Calculated substitution energy and change in volume per atom of vanadium-doped crystals that contain molybdenum

In SevenNet 0.13.0, with SevenNet-l3i5, the substitution energy and change in volume per atom were calculated for 6 vanadium-doped crystals that contain molybdenum, and the table reports the results.

```
crystal,crystal structure,defect,substitution energy (eV),change in volume (%)
WMo,C2/m,"V-doped, cell of 24 atoms",-0.173,-0.627
MoSi2,I4/mmm,"V-doped, cell of 27 atoms",0.322,-0.664
WMoSi4,I4_1/amd,"V-doped, cell of 24 atoms",0.298,-0.768
MoC,P6_3/mmc,"V-doped, cell of 32 atoms",-0.228,-0.815
Co3Mo,P6_3/mmc,"V-doped, cell of 24 atoms",-0.305,-0.982
CrMoC2,P6_3/mmc,"V-doped, cell of 32 atoms",-1.303,-1.175
```

The change in volume per atom ranges from -1.175 % for V-doped CrMoC2 to -0.627 % for V-doped WMo. The substitution energy and the change in volume per atom tend to rise together: crystals with a higher substitution energy mostly show a larger change in volume per atom. Compare V-doped MoSi2 and V-doped WMo. Although the substitution energy of V-doped MoSi2 is higher (0.322 eV against -0.173 eV), its change in volume per atom (-0.664 %) is smaller than the -0.627 % of V-doped WMo. All defects are taken as neutral, with energies referred to atoms exchanged with the pure elements.